## A comparison of densities of states near the Fermi level across crystals with the rock-salt structure

For 7 crystals with the rock-salt structure, we collect here the densities of states near the Fermi level as obtained from PW91 calculations carried out in PySCF 2.15.1. The crystal structures entering these calculations had been relaxed with PBE in a prior step. The mean atomic mass listed in the table follows from the formula alone and was not computed.

```json
[
  {"crystal": "YAs", "mean atomic mass (u)": 81.91, "DOS within 0.2 eV of the Fermi level (states/eV per atom)": 0.1},
  {"crystal": "ScAs", "mean atomic mass (u)": 59.94, "DOS within 0.2 eV of the Fermi level (states/eV per atom)": 0.1},
  {"crystal": "ErAs", "mean atomic mass (u)": 121.09, "DOS within 0.2 eV of the Fermi level (states/eV per atom)": 5.2},
  {"crystal": "LaO", "mean atomic mass (u)": 77.45, "DOS within 0.2 eV of the Fermi level (states/eV per atom)": 0.4},
  {"crystal": "InSe", "mean atomic mass (u)": 96.90, "DOS within 0.2 eV of the Fermi level (states/eV per atom)": 0.5},
  {"crystal": "PtSi", "mean atomic mass (u)": 111.58, "DOS within 0.2 eV of the Fermi level (states/eV per atom)": 0.4},
  {"crystal": "YbSe", "mean atomic mass (u)": 126.01, "DOS within 0.2 eV of the Fermi level (states/eV per atom)": 0.7}
]
```

On the whole, the mean atomic mass is higher where the density of states near the Fermi level is higher, although the trend is not strict. Not every pair follows this pattern. Although ErAs has a higher density of states near the Fermi level than YbSe, 5.2 states/eV per atom versus 0.7 states/eV per atom, its mean atomic mass of 121.09 u is lower than that of YbSe, which is 126.01 u.